Values of mean nearest-neighbour distance, density of states near the Fermi level and work function for 6 single layers that contain tellurium are given below. They were calculated with GPAW at the r2SCAN level.

| crystal | mean nearest-neighbour distance (Å) | DOS within 0.2 eV of the Fermi level (states/eV per atom) | work function (eV) |
|---|---|---|---|
| TaTeSe | 2.66 | 0.84 | 5.2 |
| Nb2Te3Se | 2.69 | 0.68 | 5.3 |
| CoTe2 | 2.54 | 0.51 | 5.2 |
| ReMoTe4 | 2.68 | 0.31 | 4.5 |
| HfSn2Te4Se2 | 2.80 | 0.26 | 5.4 |
| WMoTe4 | 2.72 | 0.12 | 4.7 |

- A higher density of states near the Fermi level tends to go with a smaller mean nearest-neighbour distance. This is a tendency, not a strict rule.
- TaTeSe and CoTe2 go against this tendency. TaTeSe has the higher density of states near the Fermi level of the two (0.84 states/eV per atom against 0.51 states/eV per atom). Yet its mean nearest-neighbour distance is larger: 2.66 Å against 2.54 Å.
- HfSn2Te4Se2 has the largest mean nearest-neighbour distance in the table, at 2.80 Å. CoTe2 has the smallest, at 2.54 Å.